Table of density of states near the Fermi level, energy above the bulk and maximum atomic spin moment, sheets that contain arsenic

Below are 6 sheets that contain arsenic. For each, density of states near the Fermi level, energy above the bulk and maximum atomic spin moment were calculated with PBE+D3(BJ), using GPAW.

<table>
<tr><th>crystal</th><th>form</th><th>DOS within 0.2 eV of the Fermi level (states/eV per atom)</th><th>energy above the bulk (J/m²)</th><th>max. spin moment of an atom (μB)</th></tr>
<tr><td>VAsBr</td><td>3 layers</td><td>0.788</td><td>0.70</td><td>0.653</td></tr>
<tr><td>Fe2AsI</td><td>2 layers</td><td>0.598</td><td>0.69</td><td>2.418</td></tr>
<tr><td>NbVAs2Br2</td><td>single layer</td><td>0.697</td><td>0.57</td><td>0.754</td></tr>
<tr><td>ZrVAs2Cl2</td><td>2 layers</td><td>0.545</td><td>0.47</td><td>1.030</td></tr>
<tr><td>V2AsPS6</td><td>2 layers</td><td>0.528</td><td>0.41</td><td>1.741</td></tr>
<tr><td>Fe2AsCl</td><td>single layer</td><td>0.410</td><td>0.39</td><td>2.344</td></tr>
</table>

A larger maximum atomic spin moment mostly goes with a lower density of states near the Fermi level. Fe2AsI does not follow this. Its maximum atomic spin moment is larger than that of V2AsPS6, 2.418 μB against 1.741 μB. Yet its density of states near the Fermi level is higher: 0.598 states/eV per atom against 0.528 states/eV per atom. Fe2AsI has the largest maximum atomic spin moment in the table, 2.418 μB. The smallest maximum atomic spin moment belongs to VAsBr, with 0.653 μB.